### Crystals of space group P2/m: calculated effective electron mass, lattice parameter b, volume per atom and minimum direct gap

The table lists the effective electron mass, lattice parameter b, volume per atom and minimum direct gap of 7 crystals of space group P2/m. All values were calculated with rev-vdW-DF2 in VASP.

```
crystal    electron mass (mₑ)  b (Å)  volume per atom (Å³)  minimum direct gap (eV)
LaScO3                   1.32   3.73                  14.0                     3.07
BiSbTeSe2                0.11   4.20                  29.9                     0.33
SnPbI4                   0.31   4.53                  41.6                     1.85
ZrPtS4                   0.43   3.62                  20.3                     0.81
ZnCdH4O4                 0.32   3.37                   9.1                     1.95
SnPbCl4                  0.53   4.29                  30.2                     2.47
HfSeS                    0.40   3.68                  23.5                     0.66
```

Most crystals with a larger minimum direct gap also have a larger effective electron mass. The rule is not strict. Compare SnPbI4 with HfSeS. The minimum direct gap is larger for SnPbI4 (1.85 eV) than for HfSeS (0.66 eV). Still, the effective electron mass of SnPbI4 is smaller, at 0.31 mₑ against 0.40 mₑ. At the top of the range in effective electron mass stands LaScO3, with 1.32 mₑ. At the bottom stands BiSbTeSe2, with 0.11 mₑ.